For 11 films with (110) faces that contain germanium the calculated surface energy and mean nearest-neighbour distance are given below. The calculations used PET-OMat-S and were run in UPET 0.3.1.

```
crystal         crystal structure    film  surface energy (J/m²)  mean nearest-neighbour distance (Å)
CoGe(110)               CsCl type   4.1 Å                    0.7                               2.4961
Ru2SiGe(110)               P4/mmm   6.3 Å                    1.4                               2.5081
TiMnRhGe(110)               F-43m  10.5 Å                    1.8                               2.5525
LaPtGe(110)                I4_1md   4.6 Å                    0.9                               2.5779
GeN2(110)                    Pa-3   9.9 Å                    2.0                               1.6027
ZnRhIrGe(110)               F-43m   8.6 Å                    1.0                               2.5625
TiVGe4(110)                  F222   4.2 Å                    0.9                               2.6000
CoPtSiGe(110)                P4mm   7.0 Å                    0.7                               2.3671
WMoSi2Ge2(110)               P4mm   9.3 Å                    1.7                               2.5820
NiPtGe2(110)               Pmc2_1  12.4 Å                    0.9                               2.4081
MoSiGe(110)                  I4mm   9.3 Å                    1.7                               2.5875
```

Averaged over the 3 crystals that contain platinum, the surface energy is 0.8 J/m². For the rest it is 1.4 J/m². Surface energy and mean nearest-neighbour distance do not appear to be connected in any clear way here.